### Formation energy and mean nearest-neighbour distance of crystals of space group P-31m that contain oxygen: calculated values

The table lists the formation energy and mean nearest-neighbour distance of 10 crystals of space group P-31m that contain oxygen, as calculated with MACE-MPA-0 in MACE.

| crystal | formation energy (eV/atom) | mean nearest-neighbour distance (Å) |
|---|---|---|
| PdAs2O6 | -1.0762 | 1.91 |
| CdAs2O6 | -1.4179 | 1.92 |
| CdCu2SnO4 | -1.1441 | 1.94 |
| ScAl5Ag6O12 | -2.1287 | 2.00 |
| CaRu2O6 | -1.5675 | 2.02 |
| BaRu2O6 | -1.6093 | 2.05 |
| CdSb2O6 | -1.5631 | 2.06 |
| SrTa2O6 | -3.2002 | 2.07 |
| SrSb2O6 | -2.1075 | 2.08 |
| BaNb2O6 | -2.9303 | 2.10 |

- A tendency is seen for the mean nearest-neighbour distance to fall as the formation energy rises: a higher formation energy mostly goes with a smaller mean nearest-neighbour distance.
- Against the trend, a higher formation energy is found for CdSb2O6 than for ScAl5Ag6O12 (-1.5631 eV/atom and -2.1287 eV/atom), whereas the mean nearest-neighbour distance of CdSb2O6 is larger: 2.06 Å, compared with 2.00 Å.
- The smallest mean nearest-neighbour distance was calculated for PdAs2O6 and the largest for BaNb2O6, with values of 1.91 Å and 2.10 Å respectively.